This table holds lattice parameter c, formation energy, volume per atom and lattice parameter b for 7 crystals of space group C222 that contain germanium. The values come from revTPSS calculations in VASP 6.6.1.

```
crystal         c (Å)  formation energy (eV/atom)  volume per atom (Å³)  b (Å)
Ti2GeO6        6.2084                       −2.49                19.068  9.719
TiGe2O6        6.0646                       −2.05                17.763  9.751
Ti2NbSi4Ge2    6.5971                       −0.66                14.366  8.235
Ti2TaSi4Ge2    6.5891                       −0.63                14.326  8.228
ZrHfTi2Si4Ge4  4.9984                       −0.63                15.725  8.839
Ti2MoSi4Ge2    6.5174                       −0.63                13.951  8.182
Ti2VSi4Ge2     6.5076                       −0.62                13.711  8.133
```

Crystals with a larger volume per atom mostly have a larger lattice parameter b. Compare Ti2GeO6 and TiGe2O6: the volume per atom is 19.068 Å³ against 17.763 Å³, the lattice parameter b 9.719 Å against 9.751 Å, so Ti2GeO6 combines a larger volume per atom with a lattice parameter b that is smaller. The lattice parameter b shows no steady direction in the series Ti2VSi4Ge2 8.133 Å, Ti2NbSi4Ge2 8.235 Å, Ti2TaSi4Ge2 8.228 Å, where one element moves down a group.